**Computed Poisson's ratio, minimum optical phonon frequency and transverse speed of sound for a set of crystals of space group Pc**

For 11 crystals of space group Pc, the Poisson's ratio, minimum optical phonon frequency and transverse speed of sound were calculated with MACE-MPA-0 in MACE 0.3.16 and are given in the table.

```
crystal     Poisson's ratio  min. optical phonon at Γ (cm⁻¹)  transverse speed of sound (km/s)
Li2MgSnS4              0.29                             63.1                             2.542
HfWO4                  0.34                             84.1                             2.534
Al4As3P                0.31                             84.1                             3.349
TiNbO4                 0.31                             96.9                             3.584
HfGeO4                 0.30                             93.4                             3.206
HfVS4                  0.27                             64.9                             2.217
Zn2SiGeAs4             0.31                             58.9                             2.486
HfVSe4                 0.28                             48.9                             1.770
HfVO4                  0.34                             51.4                             2.993
NaLiAl2O4              0.23                            143.1                             4.255
Zn2SiGeN4              0.26                            130.5                             4.362
```

Of all entries, NaLiAl2O4 has the highest minimum optical phonon frequency, at 143.1 cm⁻¹, and HfVSe4 the lowest, at 48.9 cm⁻¹. On the whole, sorting by minimum optical phonon frequency also sorts by transverse speed of sound, with some departures. The tendency fails for HfVS4 and HfVO4. Although HfVS4 has the higher minimum optical phonon frequency (64.9 cm⁻¹ against 51.4 cm⁻¹), its transverse speed of sound is lower (2.217 km/s against 2.993 km/s). Replacing one element by the next one down its group does not change the minimum optical phonon frequency in one direction: HfVO4 51.4 cm⁻¹, HfVS4 64.9 cm⁻¹, HfVSe4 48.9 cm⁻¹. For the 3 crystals that contain vanadium, the mean minimum optical phonon frequency is 55.1 cm⁻¹, against 94.3 cm⁻¹ for the others.